**Computed values of mean nearest-neighbour distance and energy above the bulk: sheets that contain platinum**

Values of mean nearest-neighbour distance and energy above the bulk are given for 12 sheets that contain platinum. All were calculated with r2SCAN+D3(BJ) in GPAW 26.7.0.

| crystal | form | mean nearest-neighbour distance (Å) | energy above the bulk (J/m²) |
|---|---|---|---|
| PtO2 | single layer | 2.03 | 0.5 |
| TaPtTe2Se2 | single layer | 2.59 | 0.4 |
| Pt4Se7S | single layer | 2.47 | 0.4 |
| Tl2Pt4Bi3I3 | single layer | 2.76 | 0.4 |
| HfPtTeSe3 | 2 layers | 2.57 | 0.4 |
| PdPtTeS | single layer | 2.46 | 0.8 |
| TiPtTeSe3 | single layer | 2.50 | 0.4 |
| PtSe2 | 3 layers | 2.51 | 0.5 |
| ZrPtSe2S2 | 2 layers | 2.47 | 0.4 |
| PtSnSe2S2 | single layer | 2.46 | 0.3 |
| PtSnS4 | 2 layers | 2.42 | 0.3 |
| HfPt3Te4Se4 | 2 layers | 2.60 | 0.5 |

Sorting the entries by mean nearest-neighbour distance does not bring the energy above the bulk into any clear order. Although PdPtTeS and ZrPtSe2S2 are close in mean nearest-neighbour distance, at 2.46 Å and 2.47 Å, they differ clearly in energy above the bulk, at 0.8 J/m² and 0.4 J/m². The largest mean nearest-neighbour distance in the table belongs to Tl2Pt4Bi3I3 (2.76 Å), the smallest mean nearest-neighbour distance to PtO2 (2.03 Å).